### Computed maximum atomic spin moments of crystals of three elements

For 7 crystals of three elements, LDA calculations in Quantum ESPRESSO yield the maximum atomic spin moments shown in the table. We relax all structures with r2SCAN before these calculations. The mean atomic mass does not come from the calculations. It follows directly from the formula.

| crystal | mean atomic mass (u) | max. spin moment of an atom (μB) |
|---|---|---|
| CsMnBi (P4/nmm) | 132 | 4.07 |
| SrRuO3 (I4/mcm) | 47 | 0.61 |
| CrAsO4 (Cmcm) | 32 | 2.33 |
| Ti2CoO4 (spinel) | 31 | 1.96 |
| TiMnO3 (R-3) | 30 | 3.92 |
| CrPO4 (Cmcm) | 24 | 2.35 |
| CrNO4 (Cmcm) | 22 | 0.95 |

CsMnBi has the largest maximum atomic spin moment in the table, at 4.07 μB, and SrRuO3 the smallest, at 0.61 μB. In this set the mean atomic mass does not follow the maximum atomic spin moment in any clear way. Within one group the maximum atomic spin moment changes direction along the series CrNO4 0.95 μB, CrPO4 2.35 μB, CrAsO4 2.33 μB.